**Crystals of two elements: density and elastic constant C44**

The values in the following table are the density and elastic constant C44 of 12 crystals of two elements. I obtained them from SevenNet-l3i5+D3(BJ) calculations carried out in SevenNet.

```
crystal	structure	density (g/cm³)	C44 (GPa)
HO	P4_12_12	1.8	10
PCl3	P6_3	1.9	3
Si3N4	Fd-3m	4.0	329
Mg3Sb2	P-3m1	4.1	17
In2S3	R-3m	4.9	10
MoS2	P6_3/mmc	5.1	10
MoS2	R3m	5.1	13
Sn3N4	P6_3/m	5.7	31
Sn3N4	Fd-3m	7.3	98
HfSe2	CdI2 type	7.6	14
HgI	I4/mmm	7.7	6
HfO2	P4_2/nmc	10.6	24
```

In this table the elastic constant C44 and the density show no clear relation. The highest density in the table belongs to HfO2 (10.6 g/cm³), the lowest to HO (1.8 g/cm³).